In the following table, 11 crystals that contain bromine are compared by their electronic permittivity and Young's modulus, each value calculated with PBE in Quantum ESPRESSO.

| crystal | electronic relative permittivity | Young's modulus (GPa) |
|---|---|---|
| LiBr (rock salt) | 3.414 | 40 |
| NaBr (rock salt) | 2.832 | 28 |
| SrBr2 (fluorite) | 3.274 | 26 |
| K4H3Br (Pm-3m) | 2.649 | 22 |
| LiBr (wurtzite) | 2.741 | 19 |
| CsK3Br4 (Im-3m) | 2.852 | 18 |
| KTlBr2 (P-3m1) | 3.355 | 17 |
| K2IBr (P4/mmm) | 3.028 | 14 |
| Cs3BrCl2 (P-6m2) | 2.439 | 13 |
| CsTlIBr (P4/mmm) | 3.525 | 13 |
| Cs8BaPbBr12 (R-3) | 2.808 | 13 |

Comparing Young's modulus with electronic permittivity across the table reveals no clear pattern. A mean Young's modulus of 14 GPa is found for the 4 crystals that contain caesium, compared with 24 GPa for the others.